This table lists the maximum zone-centre phonon frequency without LO shift, minimum optical phonon frequency, elastic constant C13 and elastic constant C33 of 15 crystals of space group R3m. All values were calculated with PET-MAD-S 1.6 in UPET.

| crystal | max. phonon at Γ, no LO shift (cm⁻¹) | min. optical phonon at Γ (cm⁻¹) | C13 (GPa) | C33 (GPa) |
|---|---|---|---|---|
| ScTiCN | 704 | 196 | 99.38 | 472 |
| Ti2V2WC5 | 709 | 74 | 160.56 | 449 |
| NbMoSiC | 625 | 184 | 189.20 | 357 |
| Si7C3 | 826 | 100 | 98.98 | 351 |
| La3AgIr8 | 232 | 44 | 121.64 | 276 |
| Al2In2BAs5 | 625 | 39 | 37.57 | 152 |
| CdCu4S5 | 330 | 32 | 64.16 | 135 |
| VGe2B | 482 | 40 | 84.38 | 131 |
| AlIn4P5 | 439 | 40 | 37.39 | 130 |
| Ga4SbAsP4 | 362 | 21 | 30.11 | 121 |
| ZnSiSbP | 330 | 65 | 36.80 | 114 |
| NaAsNCl | 486 | 98 | 31.07 | 105 |
| Cd3Hg2SeS4 | 291 | 20 | 42.68 | 84 |
| Sn2Pb3SeS4 | 245 | 13 | 42.79 | 75 |
| K2Ga3Cd3 | 189 | 19 | 19.89 | 69 |

NbMoSiC has the highest elastic constant C13 in the table, at 189.20 GPa. K2Ga3Cd3 has the lowest elastic constant C13, at 19.89 GPa. Crystals with a higher elastic constant C13 tend to have a higher elastic constant C33 as well. Compare Sn2Pb3SeS4 with Ga4SbAsP4. The elastic constant C13 is 42.79 GPa for Sn2Pb3SeS4 and 30.11 GPa for Ga4SbAsP4. By the tendency, you would expect the opposite of what we find: the elastic constant C33 of Sn2Pb3SeS4 is lower, 75 GPa against 121 GPa. Compare NbMoSiC with ScTiCN as well. For NbMoSiC, the elastic constant C13 is higher: 189.20 GPa against 99.38 GPa. The elastic constant C33 of NbMoSiC is lower all the same, with 357 GPa against 472 GPa. The mean elastic constant C13 is 137.03 GPa for the 4 crystals that contain carbon. It is 49.86 GPa for all the others.